Sheets that contain tin, with calculated ionisation energy, band gap, electron affinity and layer spacing

CP2K was used to calculate the ionisation energy, band gap, electron affinity and layer spacing of 9 sheets that contain tin with LDA, and the results were entered in the table.

| crystal | form | ionisation energy (eV) | band gap (eV) | electron affinity (eV) | layer spacing (Å) |
|---|---|---|---|---|---|
| SnF4 | 3 layers | 11.3 | 3.453 | 7.814 | 3.728 |
| SnS2 | turned 180°, S over S | 6.9 | 1.375 | 5.517 | 6.532 |
| SnPbO2 | 2 layers | 3.8 | 1.069 | 2.733 | 4.710 |
| TiSn4S10 | 2 layers | 6.6 | 0.493 | 6.066 | 5.564 |
| SnSe2 | 4 layers | 5.9 | 0.419 | 5.462 | 5.886 |
| TiSn2S6 | 2 layers | 6.5 | 0.380 | 6.109 | 5.572 |
| Sn2BiSb3Te8 | 2 layers | 4.9 | 0.350 | 4.544 | 13.605 |
| SnSb2Te4 | 2 layers | 4.8 | 0.319 | 4.525 | 13.587 |
| SnO | 3 layers | 4.6 | 0.287 | 4.264 | 4.691 |

Crystals with a larger electron affinity tended to have a higher ionisation energy as well. Compared with SnS2, TiSn2S6 had a larger electron affinity, 6.109 eV against 5.517 eV, but a lower ionisation energy, 6.5 eV against 6.9 eV, contrary to the tendency. SnF4 showed the largest electron affinity in the table (7.814 eV), while the smallest electron affinity, 2.733 eV, was found for SnPbO2.